Crystals that contain arsenic: band gaps

Listed below are 13 crystals that contain arsenic. Their band gaps were calculated in FLEUR with LDA (VWN). Before these calculations, all structures were relaxed with LDA. Mean atomic mass: from the formula, not from the calculations.

| crystal | mean atomic mass (u) | band gap (eV) |
|---|---|---|
| NaYAsBr (R3m) | 67 | 1.90 |
| AlAs (zinc blende) | 51 | 1.34 |
| Ga3As2P (P3m1) | 65 | 0.81 |
| Al3In2As5 (R3m) | 69 | 0.54 |
| AlAs (Pa-3) | 51 | 0.36 |
| NiAs2 (C2/c) | 70 | 0.29 |
| In3AsP2 (P3m1) | 80 | 0.16 |
| InAs (Pa-3) | 95 | 0.00 |
| GaAs (Pa-3) | 72 | 0.00 |
| NiAs2 (Pa-3) | 70 | 0.00 |
| NiAs2 (Pnnm) | 70 | 0.00 |
| PdGeAs (half-Heusler) | 85 | 0.00 |
| Cu2AsBr (R3m) | 70 | 0.00 |

Where mean atomic mass is higher, band gap is mostly smaller. For In3AsP2 the mean atomic mass is higher than for NiAs2 (Pa-3) (80 u, 70 u), but the band gap is larger (0.16 eV, 0.00 eV).

As is usual for LDA (VWN), the band gaps here are likely smaller than measured.